### Point defects in crystals that contain tungsten: calculated change in volume per atom and distance to the site's neighbours

The change in volume per atom and distance to the site's neighbours shown in the table for 9 point defects in crystals that contain tungsten are not measured but computed, using PBEsol as implemented in Quantum ESPRESSO.

| crystal | crystal structure | defect | change in volume (%) | mean distance to neighbours (Å) |
|---|---|---|---|---|
| WSnO5 | C2 | Al-doped, cell of 28 atoms | -2.674 | 1.93 |
| W3MoO12 | P4 | 4.17% F | 2.276 | 2.02 |
| WSiC2 | P3m1 | 25% P | 11.829 | 2.23 |
| TaW2MoN4 | P-3m1 | Bi-doped, cell of 32 atoms | 3.318 | 2.47 |
| Hf3Al2WC2 | P3m1 | 25% Si | 4.394 | 2.60 |
| W3Mo4 | R3m | Cr-doped, cell of 28 atoms | -0.924 | 2.68 |
| Pt2WMo | Pmm2 | 25% Au | 1.512 | 2.79 |
| WN | P6_3/mmc | 25% Bi | 21.439 | 2.79 |
| Al10WMo | P312 | Sn-doped, cell of 36 atoms | 1.546 | 2.85 |

WN with 25% Bi stands out with a change in volume per atom of 21.439 %, the largest in the table, while the change in volume per atom of Al-doped WSnO5, at -2.674 %, is the smallest. In this table, the change in volume per atom and the distance to the site's neighbours show no clear relation to each other.